Values: volume per atom and density of 12 crystals that contain germanium, obtained from PBE+U calculations run in SIESTA. Mean atomic mass comes from the formula, not from the calculations.

| crystal | volume per atom (Å³) | density (g/cm³) | mean atomic mass (u) |
|---|---|---|---|
| SiGeO4 (Cmmm) | 9.0 | 5.1 | 27.45 |
| Si2GeSnO8 (Immm) | 9.8 | 5.3 | 31.29 |
| Mg2TiGeO6 (R3) | 10.6 | 4.2 | 26.51 |
| TiGeO3 (cubic perovskite) | 11.8 | 4.7 | 33.70 |
| ZrGeO4 (I-4m2) | 13.1 | 4.8 | 37.98 |
| GeO2 (P3_121) | 13.9 | 4.2 | 34.88 |
| GeSnO3 (Amm2) | 14.3 | 5.6 | 47.87 |
| ZrGeO3 (Amm2) | 14.6 | 4.8 | 42.37 |
| GeCO4 (F-43m) | 15.7 | 2.6 | 24.77 |
| ZrGe2S2O4 (P1) | 18.1 | 3.7 | 40.51 |
| TiGeO4 (F-43m) | 23.8 | 2.1 | 30.75 |
| GeSnO4 (F-43m) | 26.1 | 2.7 | 42.56 |

- GeSnO4 has the largest volume per atom in the table, 26.1 Å³, and SiGeO4 the smallest, 9.0 Å³.
- Crystals with a higher density mostly have a smaller volume per atom.
- GeSnO3 goes against this: its density is higher than that of Mg2TiGeO6 (5.6 g/cm³ against 4.2 g/cm³), yet its volume per atom is larger (14.3 Å³ against 10.6 Å³).
- Although GeSnO3 has the larger volume per atom, its mean atomic mass of 47.87 u, against 26.51 u for Mg2TiGeO6, makes it the denser of the two.
- The same holds for ZrGeO3 relative to GeO2: with 4.8 g/cm³ against 4.2 g/cm³, ZrGeO3 has the higher density, and its volume per atom is nevertheless larger, at 14.6 Å³ against 13.9 Å³.
- Larger volume per atom, yet higher density: the atoms of ZrGeO3 are heavier on average than those of GeO2 (42.37 u against 34.88 u).